Table of calculated surface energy and mean nearest-neighbour distance: films that contain silicon

The table reports surface energy and mean nearest-neighbour distance for 10 films that contain silicon. These values were not measured but calculated, with MACE-MPA-0 in MACE 0.3.16.

```
crystal          crystal structure    film  surface energy (J/m²)  mean nearest-neighbour distance (Å)
ZrIr2MoSi2(100)             Pmn2_1   5.7 Å                   2.49                                2.470
HfPtSi2(010)                Pmc2_1  13.6 Å                   2.27                                2.536
NiPtSiGe(010)               Pmc2_1  17.7 Å                   1.45                                2.359
RuSi(001)                    P2_13  11.8 Å                   2.04                                2.431
NiRuSi4(100)                  C2/m  18.8 Å                   1.22                                2.345
NiPdSiGe(010)               Pmc2_1  17.7 Å                   1.40                                2.376
TiVSi4(001)                   P2/c   8.7 Å                   2.02                                2.460
CoNi2Si6(10-10)              P-3m1   6.5 Å                   1.43                                2.297
NbNiSi(110)           half-Heusler   5.9 Å                   2.04                                2.383
Si3GeC2(100)                  Imm2   8.0 Å                   1.30                                1.967
```

Crystals with a higher surface energy tend to have a larger mean nearest-neighbour distance as well. An exception to this tendency is provided by NbNiSi(110) and TiVSi4(001): NbNiSi(110) has the higher surface energy of the two (2.04 J/m² against 2.02 J/m²), yet its mean nearest-neighbour distance (2.383 Å) is smaller than that of TiVSi4(001) (2.460 Å). Values of the surface energy range from 1.22 J/m² for NiRuSi4(100) to 2.49 J/m² for ZrIr2MoSi2(100). When the table is divided into the 3 crystals that contain germanium and the others, mean surface energies of 1.38 J/m² and 1.93 J/m² are found, respectively.